## Numerical results for crystals of space group P-3m1 that contain tellurium: lattice parameter a, density and density of states near the Fermi level

For 6 crystals of space group P-3m1 that contain tellurium, the lattice parameter a, density and density of states near the Fermi level were calculated with PBE+D3(BJ), using the unnamed code, and are listed below. The column of mean atomic mass is derived from the formula alone.

```
crystal,a (Å),mean atomic mass (u),density (g/cm³),DOS within 0.2 eV of the Fermi level (states/eV per atom)
Ti3Te2S4,3.4422,59,4.8,0.412
Ti3Te2O4,3.0956,51,5.6,0.538
Ti3Te2Se4,3.5423,79,6.0,0.396
HfTiTe4,3.7924,123,7.6,0.393
HfSnTe4,3.9977,135,7.4,0.345
Pt2SnTe6,4.0906,142,9.0,0.479
```

In the table, the lattice parameter a of Pt2SnTe6 (4.0906 Å) is the largest, and that of Ti3Te2O4 (3.0956 Å) the smallest. Every crystal holds the same place in the order of mean atomic masses as in the order of lattice parameters a. The series Ti3Te2O4 3.0956 Å, Ti3Te2S4 3.4422 Å, Ti3Te2Se4 3.5423 Å varies a single element down its group. Each step raises the lattice parameter a.